# Calculated electron affinity, minimum direct gap and ionisation energy for films that contain oxygen

The data set contains 9 films that contain oxygen. For each, the electron affinity, minimum direct gap and ionisation energy were calculated with HSE06@PBE, using GPAW. Before the present calculations, each structure was relaxed with PBEsol.

```
crystal         crystal structure                   film  electron affinity (eV)  minimum direct gap (eV)  ionisation energy (eV)
LiAlO2(11-20)                R-3m                  8.4 Å                   1.961                     5.18                    7.14
RbNaLi2O2(100)             Pmn2_1                  5.2 Å                   1.215                     2.72                    3.94
CsCNO(001)                   Pnma                 11.2 Å                   0.961                     5.70                    6.65
Nb2O5(010)                   Pmmn                  6.4 Å                   3.255                     4.75                    6.96
HfSnO4(010)                P2_1/m                  5.2 Å                   3.762                     3.60                    7.28
SiO2(001)                       –  9 Å, O at the surface                   3.935                     5.58                    9.48
ZrO2(001)                I4_1/amd                  5.3 Å                   1.533                     5.74                    7.12
Al2O3(10-11)                 R-3c                  3.9 Å                   3.209                     5.34                    8.38
SrSb2O6(10-11)              P-31m                 14.0 Å                   4.245                     3.99                    8.19
```

Values of the ionisation energy lie between 3.94 eV, for RbNaLi2O2(100), and 9.48 eV, for SiO2(001). Across the table, the ionisation energy mostly rises with the electron affinity, though not in every case. Nb2O5(010) and LiAlO2(11-20) run against the tendency: with an electron affinity of 3.255 eV against 1.961 eV, Nb2O5(010) has the larger electron affinity, whereas its ionisation energy, 6.96 eV against 7.14 eV, is lower.